We calculated the effective electron mass, volume per atom and density of 9 crystals that contain silicon with PBEsol as implemented in VASP, and the table that follows reports the values obtained.

```
crystal     structure  electron mass (mₑ)  volume per atom (Å³)  density (g/cm³)
MgAg2SiS4        Aem2                0.21                  21.1            3.902
ZrHfSiO6       P222_1                0.60                  20.7            3.513
Si2SnCO8        P-4m2                0.77                  17.3            2.526
Na2HgSiO4      C222_1                0.46                  14.5            4.835
Sc2SiGeO7        C2/m                2.01                  12.0            3.820
ZrSiGePbO8        I-4                0.31                  10.6            6.912
Li2BeSiO4      C222_1                0.56                   9.1            2.631
ZnSiO3            R-3                0.33                   9.0            5.200
Si3GeO8            P2                0.41                   8.1            4.875
```

As a rule, though not without exceptions, the crystals with a larger effective electron mass are those with a lower density. An exception to the trend appears when Sc2SiGeO7 is compared with Li2BeSiO4. The effective electron mass of Sc2SiGeO7, 2.01 mₑ, is larger than that of Li2BeSiO4, 0.56 mₑ, and still its density is higher, 3.820 g/cm³ against 2.631 g/cm³. The same kind of deviation also occurs for ZnSiO3 relative to MgAg2SiS4, where a larger effective electron mass (0.33 mₑ versus 0.21 mₑ) is accompanied by a density that is higher (5.200 g/cm³ versus 3.902 g/cm³). For the 3 crystals that contain germanium, the mean density is 5.202 g/cm³, and for all other crystals in the table it is 3.768 g/cm³. At the upper end of the density values stands ZrSiGePbO8 with 6.912 g/cm³, and at the lower end stands Si2SnCO8 with 2.526 g/cm³.

It should be kept in mind that such calculations cannot tell whether each of these crystals can be made, and several are known only on paper.